Crystals of space group Pmc2_1: bulk modulus and lattice parameter c

This table contains calculated values of bulk modulus and lattice parameter c for 16 crystals of space group Pmc2_1. The calculations used PBE and were carried out in VASP.

```
crystal     bulk modulus (GPa)  c (Å)
Ga2PN                   108.17  5.811
Ni2SiGe                 148.98  5.306
ZnCdSe2                  50.16  6.910
Ti2NiPtSi2              180.04  6.277
Al2SbAs                  57.20  6.936
Mo2AsP                  180.24  5.878
Ru2AsP                  166.14  5.675
CdZnS2                   60.76  6.579
PdPtSi2                 161.98  5.624
In2PN                    82.09  6.345
Pd2SiGe                 135.13  5.765
Al2PN                   121.94  5.651
MgZnO2                  122.41  5.233
GaInSb2                  40.23  7.464
ZnCdTe2                  39.12  7.424
GaAlSb2                  47.41  7.226
```

The highest bulk modulus in the table belongs to Mo2AsP (180.24 GPa), the lowest to ZnCdTe2 (39.12 GPa). On the whole, lattice parameter c decreases as bulk modulus increases. Entries with a higher bulk modulus mostly show a smaller lattice parameter c.

Compare Mo2AsP (bulk modulus 180.24 GPa, lattice parameter c 5.878 Å) with MgZnO2 (bulk modulus 122.41 GPa, lattice parameter c 5.233 Å). Here the crystal with the higher bulk modulus has the larger lattice parameter c. The comparison of Ti2NiPtSi2 with Al2PN gives a further deviation. Although the bulk modulus of Ti2NiPtSi2 is higher (180.04 GPa against 121.94 GPa), the lattice parameter c of Ti2NiPtSi2 is larger (6.277 Å against 5.651 Å). Of the crystals in the table, 3 contain antimony. Their mean bulk modulus is 48.28 GPa, compared with 119.78 GPa for the others.